# Notes on change in volume per atom and maximum gap near the Fermi level in oxygen-doped crystals

Table of change in volume per atom and maximum gap near the Fermi level, calculated with PBEsol in VASP 6.6.1, covering 10 oxygen-doped crystals.

```
crystal	crystal structure	defect	change in volume (%)	max. gap near the Fermi level (eV)
YInN2	R-3m	O-doped, cell of 28 atoms	0.8	1.6
Cs2BrCl	P4/mmm	O-doped, cell of 32 atoms	0.7	2.2
AlF3	R-3c	O-doped, cell of 32 atoms	0.1	5.7
YScAl2N4	R-3m	O-doped, cell of 32 atoms	-0.6	0.5
ScZrAgS4	Imma	O-doped, cell of 28 atoms	-1.4	0.4
YScInN3	P-3m1	O-doped, cell of 36 atoms	-0.1	1.1
Sc3AlN4	Pmmm	O-doped, +0.75% biaxial strain in the (100) plane, cell of 32 atoms	-0.3	0.3
GaAlN2	P3m1	O-doped, cell of 32 atoms	1.1	2.3
YSc2AlN4	Cm	O-doped, cell of 32 atoms	-0.7	0.4
Ga3InN4	P3m1	O-doped, cell of 32 atoms	0.3	0.6
```

O-doped GaAlN2 has the largest change in volume per atom, at 1.1 %. O-doped ScZrAgS4 has the smallest, at -1.4 %. Most crystals with a larger maximum gap near the Fermi level have a larger change in volume per atom too, but the trend is not strict. Against the trend, O-doped AlF3 has a change in volume per atom of 0.1 %, smaller than the 0.8 % of O-doped YInN2, even though its maximum gap near the Fermi level of 5.7 eV is larger than the 1.6 eV of O-doped YInN2. Mean change in volume per atom: -0.6 % for the 5 crystals that contain scandium, 0.6 % for the rest.